This file holds densities of states near the Fermi level for 14 crystals of space group Pmm2. The values come from TPSS calculations run in VASP 6.6.1. The structures used here come from an earlier relaxation with PBEsol. The mean atomic mass is given by the formula of each crystal. It is not a result of the calculations.

| crystal | DOS within 0.2 eV of the Fermi level (states/eV per atom) | mean atomic mass (u) |
|---|---|---|
| Ta3Nb3Pb2 | 1.169 | 154.5 |
| Ta3Nb3Sn2 | 1.141 | 132.4 |
| TiNbSi2 | 0.571 | 49.2 |
| Zr2TiWSi4 | 0.446 | 65.8 |
| VCuTeSe | 0.299 | 80.3 |
| GeSn2C | 0.299 | 80.5 |
| VCuSeS | 0.271 | 56.4 |
| Si3Ge2SnC2 | 0.218 | 46.5 |
| CsGaSeO | 0.170 | 74.4 |
| GeSn2Pb | 0.137 | 129.3 |
| GaInBiP | 0.102 | 106.1 |
| TaWCN | 0.080 | 97.7 |
| SiGe2Pb | 0.068 | 95.1 |
| SiGeSn2 | 0.053 | 84.5 |

The density of states near the Fermi level does not follow the mean atomic mass in any clear way in these data. Mean density of states near the Fermi level: 0.960 states/eV per atom for the 3 crystals that contain niobium, 0.195 states/eV per atom for the others.